Calculated volume per atom, formation energy and maximum zone-centre phonon frequency without LO shift of crystals that contain selenium

Listed here are 9 crystals that contain selenium with their volume per atom, formation energy and maximum zone-centre phonon frequency without LO shift, all calculated with PET-MAD-S 1.6 using UPET.

```
crystal              volume per atom (Å³)  formation energy (eV/atom)  max. phonon at Γ, no LO shift (cm⁻¹)
GeBi2Te2Se2 (I-4m2)                31.306                      -0.124                                   135
GeSn4Te4Se (I4mm)                  30.714                      -0.235                                   142
Sb2Se8I (I422)                     29.137                       0.074                                   195
Sn4PbSe5 (I4/mmm)                  27.866                      -0.470                                   149
Cd6TeSeS4 (P3m1)                   27.369                      -0.750                                   292
Ge2TeSe (P4/mmm)                   24.635                      -0.044                                    94
Zn2Cd3Se2S3 (Cm)                   24.097                      -0.852                                   311
HfTiSe4 (Imma)                     23.978                      -1.400                                   282
Zn3CdSeS3 (Pm)                     21.731                      -0.927                                   328
```

At 0.074 eV/atom, the formation energy of Sb2Se8I is the highest in the table. The formation energy of HfTiSe4, at -1.400 eV/atom, is the lowest. Crystals with a higher formation energy tend to have a larger volume per atom as well. The tendency does not hold for Sb2Se8I and GeBi2Te2Se2. Here the crystal with the higher formation energy, Sb2Se8I (0.074 eV/atom against -0.124 eV/atom), has the smaller volume per atom (29.137 Å³ against 31.306 Å³). For the 3 crystals that contain germanium, the formation energy averages -0.134 eV/atom. The remaining entries average -0.721 eV/atom. Not all of the crystals considered here are necessarily obtainable in practice, as calculations of this kind cannot show that. Some are purely hypothetical.